The formation energy, lattice parameter c and minimum direct gap of 10 crystals of space group R3 that contain sulfur are shown below. They were computed with SIESTA 5.4.2 at the PBE level. The mean atomic mass comes from the formula alone, not from the calculations.

| crystal | formation energy (eV/atom) | c (Å) | minimum direct gap (eV) | mean atomic mass (u) |
|---|---|---|---|---|
| ScAl2GaS6 | -1.240 | 16.84 | 1.882 | 36.10 |
| Mg2TiGeS6 | -1.009 | 17.33 | 0.354 | 36.15 |
| LiTi2SbS6 | -1.131 | 17.91 | 0.768 | 41.68 |
| Li2TaNbS6 | -1.037 | 16.94 | 0.966 | 48.01 |
| LuAl2GaS6 | -1.239 | 16.99 | 1.791 | 49.10 |
| MgTiSb2S6 | -0.870 | 17.40 | 0.844 | 50.81 |
| CaTiSb2S6 | -1.010 | 17.88 | 0.897 | 52.38 |
| TiZnSb2S6 | -0.709 | 17.19 | 0.873 | 54.91 |
| TiCdSb2S6 | -0.699 | 17.50 | 0.933 | 59.62 |
| KLiTa2S6 | -1.103 | 16.84 | 1.012 | 60.03 |

Most crystals with a larger minimum direct gap show a smaller lattice parameter c. The tendency does not hold for CaTiSb2S6 and Mg2TiGeS6. The minimum direct gap of CaTiSb2S6 is larger: 0.897 eV against 0.354 eV. But its lattice parameter c is larger: 17.88 Å against 17.33 Å.

The minimum direct gap of TiCdSb2S6, 0.933 eV, is larger than the 0.873 eV of TiZnSb2S6. Even so, the lattice parameter c of TiCdSb2S6 is larger, at 17.50 Å compared with 17.19 Å for TiZnSb2S6. This is also an exception. The table holds 6 crystals that contain titanium. The mean lattice parameter c is 17.54 Å for these and 16.90 Å for the rest.

Whether all of these crystals can be made is not shown by such calculations. Some of them exist only on paper.